**Results for crystals of space group Cm: density and mean nearest-neighbour distance**

Listed are 10 crystals of space group Cm with their density and mean nearest-neighbour distance, as calculated by PET-OMAD-S in UPET. Mean atomic masses are given for reference and were obtained from the formulae, not from the calculations.

```
crystal	density (g/cm³)	mean nearest-neighbour distance (Å)	mean atomic mass (u)
Cd3Te2S	5.6	2.6412	104.1
Al2In4Sb2AsP3	4.8	2.5154	77.1
AlGaInP3	3.9	2.3862	50.7
Zn4SeS3	4.5	2.3341	54.6
Si9GeSnC	3.3	2.2337	38.0
NbVRu2N4	8.6	2.0414	50.3
V2W2BC3	11.5	1.9962	64.6
ScAl2In3N6	5.4	1.9853	44.0
MgAl4SnN6	4.0	1.9146	27.9
Y2AlBN4	4.4	1.7788	34.0
```

A general tendency is seen: as the mean nearest-neighbour distance becomes larger, the mean atomic mass mostly becomes higher too. The tendency does not hold for AlGaInP3 compared with V2W2BC3. With mean nearest-neighbour distance values of 2.3862 Å and 1.9962 Å, their mean atomic masses are 50.7 u and 64.6 u, so the mean atomic mass of AlGaInP3 is lower. For Cd3Te2S, a mean nearest-neighbour distance of 2.6412 Å is obtained, the largest in the table. The smallest, 1.7788 Å, is obtained for Y2AlBN4.